## Densities of crystals of space group P2_13

Calculations with r2SCAN in the unnamed plane-wave code gave the densities of 9 crystals of space group P2_13, which are listed in the table. Unlike the other columns, the mean atomic mass came directly from the formula of each crystal.

```
crystal  density (g/cm³)  mean atomic mass (u)
N                    0.9                 14.01
SiO2                 2.2                 20.03
MnSi                 5.8                 41.51
FeSi                 6.4                 41.97
NiSi                 6.5                 43.39
CoSi                 6.9                 43.51
AlCu4                7.7                 56.23
RuSi                 8.2                 64.58
AlPt                12.7                111.03
```

Sorted by mean atomic mass, the crystals stood in exactly the same order as when sorted by density, without exception.